Crystals that contain aluminium and their formation energy, mean nearest-neighbour distance and density

For 13 crystals that contain aluminium, formation energy, mean nearest-neighbour distance and density were calculated with VASP 6.6.1 at the PBEsol level, and the results are collected below. Mean atomic masses were taken from the formulas, not from the calculations.

```json
[
  {"crystal": "AlGa2InSb3P (Pm)", "mean atomic mass (u)": 84.69, "formation energy (eV/atom)": -0.11, "mean nearest-neighbour distance (Å)": 2.539, "density (g/cm³)": 5.041},
  {"crystal": "AlIn2AsN4 (Pm)", "mean atomic mass (u)": 48.45, "formation energy (eV/atom)": -0.13, "mean nearest-neighbour distance (Å)": 1.960, "density (g/cm³)": 5.830},
  {"crystal": "AlGaIn2As4 (R3m)", "mean atomic mass (u)": 78.25, "formation energy (eV/atom)": -0.26, "mean nearest-neighbour distance (Å)": 2.513, "density (g/cm³)": 5.099},
  {"crystal": "Al5BAs6 (Pmm2)", "mean atomic mass (u)": 49.60, "formation energy (eV/atom)": -0.28, "mean nearest-neighbour distance (Å)": 2.332, "density (g/cm³)": 3.879},
  {"crystal": "AlGa2SbN4 (Pm)", "mean atomic mass (u)": 43.03, "formation energy (eV/atom)": -0.37, "mean nearest-neighbour distance (Å)": 1.945, "density (g/cm³)": 5.751},
  {"crystal": "Al3Ga2As4P (Imm2)", "mean atomic mass (u)": 55.11, "formation energy (eV/atom)": -0.40, "mean nearest-neighbour distance (Å)": 2.432, "density (g/cm³)": 4.102},
  {"crystal": "Al5InP3N3 (P3m1)", "mean atomic mass (u)": 32.06, "formation energy (eV/atom)": -0.53, "mean nearest-neighbour distance (Å)": 2.077, "density (g/cm³)": 3.404},
  {"crystal": "Lu6AlGaC2 (P4/mmm)", "mean atomic mass (u)": 117.05, "formation energy (eV/atom)": -0.54, "mean nearest-neighbour distance (Å)": 2.529, "density (g/cm³)": 9.509},
  {"crystal": "Al2Cu2TeSeS2 (P1)", "mean atomic mass (u)": 56.47, "formation energy (eV/atom)": -0.61, "mean nearest-neighbour distance (Å)": 2.344, "density (g/cm³)": 4.493},
  {"crystal": "PrAl2Au2 (P4/nmm)", "mean atomic mass (u)": 117.76, "formation energy (eV/atom)": -0.70, "mean nearest-neighbour distance (Å)": 2.685, "density (g/cm³)": 9.867},
  {"crystal": "ScAl2In3N6 (P3m1)", "mean atomic mass (u)": 43.95, "formation energy (eV/atom)": -0.71, "mean nearest-neighbour distance (Å)": 2.008, "density (g/cm³)": 5.377},
  {"crystal": "KAlC2O6 (R-3)", "mean atomic mass (u)": 18.61, "formation energy (eV/atom)": -2.04, "mean nearest-neighbour distance (Å)": 1.493, "density (g/cm³)": 2.708},
  {"crystal": "Ca2NbAlO6 (Fm-3m)", "mean atomic mass (u)": 29.60, "formation energy (eV/atom)": -3.09, "mean nearest-neighbour distance (Å)": 2.047, "density (g/cm³)": 4.383}
]
```

- Ranked by mean nearest-neighbour distance, PrAl2Au2 stands at the top with 2.685 Å and KAlC2O6 at the bottom with 1.493 Å.
- As a rule, a higher mean atomic mass goes along with a larger mean nearest-neighbour distance in this table.
- Against this trend, AlIn2AsN4 has a higher mean atomic mass than Al5InP3N3 (48.45 u and 32.06 u), but its mean nearest-neighbour distance of 1.960 Å is smaller than the 2.077 Å of Al5InP3N3.